We calculated the maximum zone-centre phonon frequency without LO shift, mean nearest-neighbour distance and formation energy for 16 crystals that contain nickel using PET-OMat-S in UPET 0.3.1, and the results are gathered in the table. Unlike the other columns, the mean atomic mass comes from the formula alone and needs no calculation.

```
crystal        structure  mean atomic mass (u)  max. phonon at Γ, no LO shift (cm⁻¹)  mean nearest-neighbour distance (Å)  formation energy (eV/atom)
Ti2CoNiSi2        P2_1/m                    45                                   428                                 2.39                     −0.8193
HfNi3Si3Ge            Pm                    64                                   436                                 2.40                     −0.3924
AlNiAgPt            Pmmm                    97                                   254                                 2.66                     −0.3840
Ni4PtSi10           Immm                    47                                   427                                 2.36                     −0.3580
Al3NiCu2           P-3m1                    44                                   322                                 2.52                     −0.3575
FeNiSi4             R-3m                    38                                   351                                 2.32                     −0.3502
Ni2PtRuGe4            Pm                    88                                   258                                 2.43                     −0.3142
MnNi2Ge          Heusler                    61                                   241                                 2.50                     −0.2386
NiPtTe2            P-3m1                   127                                   186                                 2.71                     −0.2156
Fe3Ni5              Pmm2                    58                                   294                                 2.48                     −0.0337
CoNi2Pt             Cmmm                    93                                   267                                 2.57                     −0.0268
Fe2NiPt             P3m1                    91                                   280                                 2.54                      0.0091
NiRuSi      half-Heusler                    63                                   276                                 2.39                      0.0691
Ni2AsI               R3m                    80                                   262                                 2.33                      0.1056
NiW                 R-3m                   121                                   215                                 2.67                      0.2463
NiCu2           fluorite                    62                                   264                                 2.37                      0.4437
```

The mean nearest-neighbour distance spans a range from 2.32 Å for FeNiSi4 up to 2.71 Å for NiPtTe2, which mark the smallest and largest values in the set. By and large, the mean atomic mass and the mean nearest-neighbour distance rise together here: where the mean atomic mass is higher, the mean nearest-neighbour distance is usually larger too. There are exceptions, Ni2AsI among them. Its mean atomic mass (80 u) is higher than that of Al3NiCu2 (44 u), while its mean nearest-neighbour distance (2.33 Å) is smaller than that of Al3NiCu2 (2.52 Å).